For 6 crystals of space group Cm that contain cobalt, the density, lattice parameter c, mean nearest-neighbour distance and formation energy were calculated with rev-vdW-DF2 in VASP and collected in the table below.

| crystal | density (g/cm³) | c (Å) | mean nearest-neighbour distance (Å) | formation energy (eV/atom) |
|---|---|---|---|---|
| Co3BrCl5 | 3.87 | 7.08 | 2.421 | −0.65 |
| Co2NiBrCl5 | 3.91 | 7.08 | 2.407 | −0.67 |
| CoNi2BrCl5 | 3.93 | 7.06 | 2.402 | −0.70 |
| Co2AsPSe6 | 5.53 | 6.51 | 2.332 | −0.21 |
| CoMoSe2S2 | 5.75 | 5.80 | 2.337 | −0.48 |
| AlCo | 6.00 | 6.20 | 2.428 | −0.39 |

Divided into the 3 crystals that contain chlorine and the remaining ones, the table gave mean values of lattice parameter c of 7.07 Å and 6.17 Å. The table showed a tendency for crystals of higher density to have a smaller lattice parameter c. An exception was AlCo: its density of 6.00 g/cm³ was higher than the 5.75 g/cm³ of CoMoSe2S2, yet its lattice parameter c, 6.20 Å, was larger than that of CoMoSe2S2, 5.80 Å.